**Calculated band gap and lattice parameter a for crystals of space group Imm2 that contain phosphorus**

For 15 crystals of space group Imm2 that contain phosphorus the calculated band gap and lattice parameter a are given below. The calculations used LDA and were run in SIESTA. These results say nothing about whether every one of these crystals can actually be made, and some are known only from calculations.

| crystal | band gap (eV) | a (Å) |
|---|---|---|
| In5Sb3P2 | 0.00 | 4.4060 |
| Ga3In2Sb3P2 | 0.23 | 4.2504 |
| In3As2P | 0.00 | 4.2372 |
| In3AsP2 | 0.35 | 4.1857 |
| Ga2In3As4P | 0.00 | 4.1313 |
| In7P6N | 0.00 | 4.0504 |
| Ga2InAsP2 | 0.71 | 3.9609 |
| Al3AsP2 | 1.32 | 3.9003 |
| Ga3AsP2 | 1.35 | 3.8903 |
| Al4GaP5 | 1.40 | 3.8497 |
| In2BP3 | 0.20 | 3.7302 |
| Ga4AsPN2 | 0.00 | 3.6463 |
| Ga2BP3 | 0.69 | 3.5777 |
| TaNbP2 | 0.00 | 3.2916 |
| TiVP2 | 0.00 | 3.1416 |

The series Al3AsP2 1.32 eV, Ga3AsP2 1.35 eV, In3AsP2 0.35 eV shows no steady trend in the band gap down the group. Lattice parameter a and band gap do not appear to be connected in any clear way here. The 8 crystals that contain indium have a mean band gap of 0.19 eV, the others one of 0.68 eV.